**Calculated values of mean nearest-neighbour distance and surface energy for films that contain palladium**

This table holds calculated values, not measured ones: the mean nearest-neighbour distance and surface energy of 9 films that contain palladium, obtained with MACE-MPA-0 in MACE.

| crystal | crystal structure | film | mean nearest-neighbour distance (Å) | surface energy (J/m²) |
|---|---|---|---|---|
| KLaPdO3(100) | C2/m | 19.6 Å | 2.240 | 0.543 |
| Co2NiPd(11-20) | R-3m | 5.1 Å | 2.417 | 1.988 |
| Ni4Pd(10-11) | R-3m | 6.6 Å | 2.425 | 2.201 |
| Co2Pd(10-10) | CdI2 type | 6.8 Å | 2.427 | 1.877 |
| PdSe2(001) | Pa-3 | 15.8 Å | 2.474 | 0.193 |
| FePd3(111) | Cu3Au type | 4.5 Å | 2.618 | 1.379 |
| AuPdSn2(11-20) | P-3m1 | 4.2 Å | 2.705 | 0.616 |
| PdSn(100) | Pnma | 12.3 Å | 2.707 | 1.073 |
| Pd2Pt(001) | I4/mmm | 17.8 Å | 2.784 | 1.678 |

In this table I see no clear relation between the surface energy and the mean nearest-neighbour distance.